# Effective hole mass, band gap and effective electron mass of crystals of four elements

I run RPBE calculations in SIESTA for 11 crystals of four elements, and the table shows the resulting effective hole mass, band gap and effective electron mass. The structures come from an earlier relaxation with r2SCAN, not with the method used here. I include the mean atomic mass for comparison, but it comes straight from the formula, not from the calculations.

| crystal | structure | hole mass (mₑ) | band gap (eV) | electron mass (mₑ) | mean atomic mass (u) |
|---|---|---|---|---|---|
| LaYSc2O6 | P-3m1 | 1.7 | 3.316 | 1.0 | 41 |
| HfTiPb2O6 | I4mm | 0.5 | 2.292 | 0.9 | 74 |
| La2YAlO6 | P2_1 | 1.9 | 4.301 | 0.6 | 49 |
| LaY2AlO6 | Cmc2_1 | 2.0 | 4.620 | 0.6 | 44 |
| LaHfNO2 | Pmma | 0.6 | 1.416 | 0.6 | 73 |
| LaTiNO2 | Pmma | 0.5 | 0.827 | 0.5 | 47 |
| SrMg2AsP | P4mm | 0.6 | 1.698 | 0.3 | 48 |
| SiGe2SnO8 | C2/c | 1.4 | 1.827 | 0.3 | 35 |
| SrZn2AsP | P4mm | 0.3 | 0.394 | 0.2 | 65 |
| MgZn4CdO6 | Cm | 0.6 | 0.974 | 0.2 | 41 |
| Zn2Cd3HgS6 | Cm | 0.4 | 1.296 | 0.1 | 72 |

- I see a tendency for the band gap to be larger in crystals whose effective hole mass is larger.
- Against this tendency, LaHfNO2 has a larger effective hole mass than HfTiPb2O6 (0.6 mₑ against 0.5 mₑ) and yet a smaller band gap (1.416 eV against 2.292 eV).
- SrZn2AsP has the smallest band gap, 0.394 eV, and LaY2AlO6 the largest, 4.620 eV.